## Survey of elemental crystals: elastic constant C11, density, volume per atom and shear modulus

The table lists the elastic constant C11, density, volume per atom and shear modulus of 8 elemental crystals, all calculated with MS2 in VASP.

```
crystal  structure  C11 (GPa)  density (g/cm³)  volume per atom (Å³)  shear modulus (GPa)
Te          P3_121      36.15              6.5                 32.72                19.30
Au             fcc     198.13             19.4                 16.88                24.59
Pd             fcc     231.38             12.1                 14.61                42.28
Cu             fcc     238.79              9.5                 11.13                71.02
Nb             bcc     252.78              8.5                 18.06                22.55
V              bcc     296.94              6.4                 13.14                29.63
Mo             bcc     497.09             10.2                 15.58               133.13
W              bcc     555.22             19.4                 15.74               161.27
```

W has the highest shear modulus in the table, 161.27 GPa, and Te has the lowest, at 19.30 GPa. Crystals with a higher shear modulus mostly have a higher elastic constant C11 as well. Pd and Nb go against the tendency. With 42.28 GPa against 22.55 GPa, the shear modulus of Pd is higher, while its elastic constant C11, 231.38 GPa, is lower than that of Nb, 252.78 GPa. The trend also fails for Cu relative to V. Although its shear modulus is higher (71.02 GPa versus 29.63 GPa), Cu has an elastic constant C11 of 238.79 GPa, which is lower than the 296.94 GPa of V.